## Crystals of space group C2/m and their densities of states near the Fermi level

We calculated the densities of states near the Fermi level of 8 crystals of space group C2/m with vdW-DF-cx, using SIESTA 5.4.2. The results are given in the table. Before these calculations, the structures were relaxed with PBEsol. Mean atomic masses are taken from the formulas, not from the calculations.

| crystal | mean atomic mass (u) | DOS within 0.2 eV of the Fermi level (states/eV per atom) |
|---|---|---|
| Al4Ni3 | 41 | 0.5 |
| TaV2MoC4 | 53 | 0.5 |
| NiCu | 61 | 1.2 |
| CoCu | 61 | 1.0 |
| Co5Pd3 | 77 | 1.0 |
| CoRh | 81 | 1.7 |
| La5SbN4 | 87 | 0.2 |
| Ni3Sn2Sb2 | 94 | 0.4 |

The density of states near the Fermi level and the mean atomic mass show no clear relation in this table. Averaged over the 3 crystals that contain cobalt, the density of states near the Fermi level is 1.2 states/eV per atom. The other crystals average 0.6 states/eV per atom.